Calculated volume per atom and density for 9 crystals with the Heusler structure are given in the table. The calculations used PET-MAD-S 1.6 as implemented in UPET 0.3.1.

| crystal | volume per atom (Å³) | density (g/cm³) |
|---|---|---|
| LiAuPd2 | 15.24 | 11.352 |
| LiAg2Pb | 19.59 | 9.109 |
| Zn2AuPd | 14.71 | 12.254 |
| TiRu2Si | 13.24 | 8.716 |
| TiNbMo2 | 16.50 | 8.370 |
| Ba2AuSb | 35.13 | 7.013 |
| Ni2AgSn | 14.52 | 9.833 |
| TlAuPd2 | 17.37 | 14.677 |
| CuPt2Pb | 16.53 | 16.595 |

Of the crystals listed, Ba2AuSb has the largest volume per atom, at 35.13 Å³, while TiRu2Si has the smallest, at 13.24 Å³. The density and the volume per atom vary largely independently of each other in these data. Dividing the mean atomic mass (in u) by the volume per atom (in Å³) and multiplying by 1.6605 gives the density in g/cm³.